Using VASP 6.6.1 with LDA, the ionisation energy and band gap were calculated for 7 films with (110) faces, and the results are collected below. The crystal structures had been relaxed beforehand with PBEsol.

| crystal | crystal structure | film | ionisation energy (eV) | band gap (eV) |
|---|---|---|---|---|
| GeSe2(110) | I-42d | 10.2 Å | 6.223 | 1.333 |
| CuCl(110) | zinc blende | 11.2 Å | 5.664 | 1.540 |
| SrSe(110) | rock salt | 19.7 Å | 4.345 | 1.625 |
| GeSnO4(110) | I4_1md | 9.2 Å | 8.348 | 1.685 |
| MgZnTe2(110) | – | 11 Å, Te at the surface | 5.663 | 2.004 |
| MgO(110) | rock salt | 8.9 Å | 4.982 | 2.053 |
| SiS2(110) | I-42d | 13.6 Å | 6.893 | 2.350 |

The ionisation energy ranges from 4.345 eV for SrSe(110) to 8.348 eV for GeSnO4(110). The ionisation energy and the band gap of these crystals do not appear to be related in any systematic way.